Outward shift of the neighbours and defect formation energy, computed for point defects in crystals that contain copper

The table below lists outward shift of the neighbours and defect formation energy for 7 point defects in crystals that contain copper, all calculated with PET-OMat-S in UPET 0.3.1.

| crystal | crystal structure | defect | mean outward shift of neighbours (Å) | defect formation energy (eV) |
|---|---|---|---|---|
| TaCo3CuW | R3m | Ta vacancy, cell of 23 atoms | 0.0 | 3.06 |
| Cr4AlCuS8 | F-43m | S vacancy (next to 3 Cr and 1 Cu), cell of 27 atoms | 0.2 | 2.71 |
| AlCuS2 | I-42d | Cu-on-Al antisite, cell of 32 atoms | 0.0 | 2.35 |
| CuIr | R-3m | Ir vacancy, cell of 31 atoms | 0.0 | 1.88 |
| CuAgPO4 | P2_1/c | Cu vacancy, cell of 27 atoms | 0.3 | 1.72 |
| Al2Cu | antifluorite | Cu vacancy, cell of 23 atoms | 0.0 | 1.03 |
| GaCuO2 | P6_3/mmc | Cu vacancy, cell of 31 atoms | 0.1 | 0.79 |

Sorting the table by outward shift of the neighbours does not bring the defect formation energies into any clear order. The defect formation energy ranges from 0.79 eV for the Cu vacancy in GaCuO2 to 3.06 eV for the Ta vacancy in TaCo3CuW.

The defects are neutral, and their energies are for atoms exchanged with the pure elements.